### Calculated band gaps for crystals of space group C2

Listed are 11 crystals of space group C2 with their band gaps, as calculated with PBE+D3 in CP2K 2026.2. Before the calculations, each structure was relaxed with PBEsol. The mean atomic mass is not a calculated result but follows from the formula.

\begin{tabular}{lrr}
\hline
crystal & mean atomic mass (u) & band gap (eV) \\
\hline
In4CuAuSn4 & 119.46 & 0.000 \\
AlIn3Hg2Se8 & 100.31 & 0.789 \\
CdAu3P6 & 88.92 & 0.000 \\
Al3InHg2Se8 & 87.77 & 1.337 \\
AlGaAg2Se2S2 & 66.81 & 1.125 \\
Si2Se3S & 54.19 & 2.301 \\
MgZn4CdS6 & 49.22 & 2.095 \\
MgZn4CdO6 & 41.19 & 0.798 \\
Si2SeS3 & 38.55 & 2.712 \\
Si3Ge3N8 & 29.59 & 3.018 \\
Si2GeO6 & 24.98 & 4.575 \\
\hline
\end{tabular}

- Crystals with a higher mean atomic mass mostly have a smaller band gap.
- An exception: the mean atomic mass of Al3InHg2Se8 is higher than that of MgZn4CdO6 (87.77 u against 41.19 u), whereas its band gap is larger (1.337 eV against 0.798 eV).
- Separating the 4 crystals that contain silicon gives a mean band gap of 3.151 eV for them and 0.878 eV for the rest.